**Table of calculated minimum direct gap, mean nearest-neighbour distance and formation energy for crystals of space group P3m1**

For 17 crystals of space group P3m1, the minimum direct gap, mean nearest-neighbour distance and formation energy were calculated with PBE+D3(BJ) using VASP. The results are collected in the following table. Mean atomic masses are included for reference. They follow from the formula and are not outputs of the calculations.

```json
[
  {"crystal": "ScAuO2", "minimum direct gap (eV)": 0.30, "mean nearest-neighbour distance (Å)": 1.99, "formation energy (eV/atom)": -1.6527, "mean atomic mass (u)": 68.48},
  {"crystal": "Zr5SeS9", "minimum direct gap (eV)": 0.99, "mean nearest-neighbour distance (Å)": 2.57, "formation energy (eV/atom)": -1.6291, "mean atomic mass (u)": 54.91},
  {"crystal": "HfTiS4", "minimum direct gap (eV)": 0.48, "mean nearest-neighbour distance (Å)": 2.48, "formation energy (eV/atom)": -1.5211, "mean atomic mass (u)": 59.10},
  {"crystal": "ZrHf3Se4S4", "minimum direct gap (eV)": 0.63, "mean nearest-neighbour distance (Å)": 2.58, "formation energy (eV/atom)": -1.5119, "mean atomic mass (u)": 89.23},
  {"crystal": "ZrTiS4", "minimum direct gap (eV)": 0.41, "mean nearest-neighbour distance (Å)": 2.49, "formation energy (eV/atom)": -1.4962, "mean atomic mass (u)": 44.56},
  {"crystal": "Al3Ga5S8", "minimum direct gap (eV)": 2.03, "mean nearest-neighbour distance (Å)": 2.33, "formation energy (eV/atom)": -0.8042, "mean atomic mass (u)": 42.88},
  {"crystal": "Mo3SnSe2S6", "minimum direct gap (eV)": 0.78, "mean nearest-neighbour distance (Å)": 2.47, "formation energy (eV/atom)": -0.6608, "mean atomic mass (u)": 63.07},
  {"crystal": "TiPbN2", "minimum direct gap (eV)": 0.47, "mean nearest-neighbour distance (Å)": 2.01, "formation energy (eV/atom)": -0.4886, "mean atomic mass (u)": 70.77},
  {"crystal": "Sn3Se2S4", "minimum direct gap (eV)": 1.16, "mean nearest-neighbour distance (Å)": 2.62, "formation energy (eV/atom)": -0.4649, "mean atomic mass (u)": 71.37},
  {"crystal": "CdPbSeS", "minimum direct gap (eV)": 0.32, "mean nearest-neighbour distance (Å)": 2.67, "formation energy (eV/atom)": -0.4120, "mean atomic mass (u)": 107.66},
  {"crystal": "Cd3Te2Se", "minimum direct gap (eV)": 0.31, "mean nearest-neighbour distance (Å)": 2.73, "formation energy (eV/atom)": -0.3994, "mean atomic mass (u)": 111.90},
  {"crystal": "Sn5Se9S", "minimum direct gap (eV)": 0.76, "mean nearest-neighbour distance (Å)": 2.71, "formation energy (eV/atom)": -0.3798, "mean atomic mass (u)": 89.09},
  {"crystal": "Mo2Te3Se", "minimum direct gap (eV)": 0.92, "mean nearest-neighbour distance (Å)": 2.66, "formation energy (eV/atom)": -0.3544, "mean atomic mass (u)": 108.95},
  {"crystal": "ZnCdAsI", "minimum direct gap (eV)": 0.21, "mean nearest-neighbour distance (Å)": 2.60, "formation energy (eV/atom)": -0.3120, "mean atomic mass (u)": 94.90},
  {"crystal": "GaIn2AsP2", "minimum direct gap (eV)": 0.39, "mean nearest-neighbour distance (Å)": 2.47, "formation energy (eV/atom)": -0.2293, "mean atomic mass (u)": 72.71},
  {"crystal": "ZnPbNCl", "minimum direct gap (eV)": 1.79, "mean nearest-neighbour distance (Å)": 2.13, "formation energy (eV/atom)": -0.2035, "mean atomic mass (u)": 80.51},
  {"crystal": "AgAuIBr", "minimum direct gap (eV)": 0.28, "mean nearest-neighbour distance (Å)": 2.80, "formation energy (eV/atom)": -0.1915, "mean atomic mass (u)": 127.91}
]
```

The highest formation energy in the table belongs to AgAuIBr (-0.1915 eV/atom), the lowest to ScAuO2 (-1.6527 eV/atom). As a rule, the crystals whose formation energy is higher are also those whose mean atomic mass is higher. The tendency is not without exceptions. One departure from the trend concerns Al3Ga5S8 and ScAuO2. With a formation energy of -0.8042 eV/atom, Al3Ga5S8 lies above ScAuO2 at -1.6527 eV/atom, but its mean atomic mass, 42.88 u, is lower than that of ScAuO2, 68.48 u. ZrHf3Se4S4 and ZrTiS4 have nearly the same formation energy (-1.5119 eV/atom and -1.4962 eV/atom), yet their mean atomic masses differ clearly, at 89.23 u and 44.56 u. Dividing the table into the 3 crystals that contain zirconium and the remainder gives mean formation energies of -1.5457 eV/atom and -0.5767 eV/atom, respectively.